Calculated degree of spin polarisation near the Fermi level, maximum atomic spin moment and density of states near the Fermi level for crystals that contain copper

The table lists the degree of spin polarisation near the Fermi level, maximum atomic spin moment and density of states near the Fermi level of 13 crystals that contain copper, calculated with PW91 in VASP. Geometries were relaxed with PBEsol in a preceding step. Unlike the other columns, the mean atomic mass follows directly from the formula.

```
crystal    structure  degree of spin polarisation (%)  max. spin moment of an atom (μB)  mean atomic mass (u)  DOS within 0.2 eV of the Fermi level (states/eV per atom)
FeCuSe2        P-42m                            11.67                              2.04                  69.3                                                        0.9
NiCuAg          P3m1                            15.25                              0.16                  76.7                                                        0.6
ScTiCu2         Pmm2                            21.95                              0.28                  55.0                                                        0.9
In2CoCu        P-6m2                            27.02                              0.72                  88.0                                                        0.7
V2Cu3Ir3       P-4m2                            29.35                              0.73                 108.6                                                        1.0
NiCu            Pmmn                            41.44                              0.26                  61.1                                                        1.0
CoCu3           Cmmm                            45.19                              1.27                  62.4                                                        0.7
Co3Cu3Sn2        R3m                            56.96                              1.34                  75.6                                                        0.9
CoCuAg          P3m1                            63.04                              1.59                  76.8                                                        0.9
CoCu         WC type                            66.95                              1.51                  61.2                                                        1.1
KMnCu3S4       P-43m                           100.00                              2.57                  45.9                                                        0.6
K2MnCuF6       Fm-3m                           100.00                              4.06                  31.1                                                        0.2
K4CrCuS4        I222                           100.00                              2.73                  40.0                                                        0.5
```

Crystals with a larger maximum atomic spin moment mostly have a higher degree of spin polarisation near the Fermi level. FeCuSe2 runs against this: its maximum atomic spin moment is larger than that of NiCu (2.04 μB against 0.26 μB), but its degree of spin polarisation near the Fermi level is lower (11.67 % against 41.44 %).